Using VASP with PBE+D4, I calculated the lattice parameter a and density of states near the Fermi level of 6 crystals of space group I4/mmm, and these are the values.

```
crystal  a (Å)  DOS within 0.2 eV of the Fermi level (states/eV per atom)
KLaBi    5.101                                                       0.64
In       3.393                                                       0.45
BaLaBi   5.001                                                       1.25
Ca       4.448                                                       1.39
La       4.372                                                       2.05
Ba2Bi    5.291                                                       0.65
```

The largest lattice parameter a I found is that of Ba2Bi (5.291 Å). The smallest lattice parameter a is that of In (3.393 Å). Across these crystals, the density of states near the Fermi level shows no clear dependence on the lattice parameter a. Split by whether they contain bismuth, the crystals give mean lattice parameters a of 5.131 Å (the 3 that do) and 4.071 Å (the rest).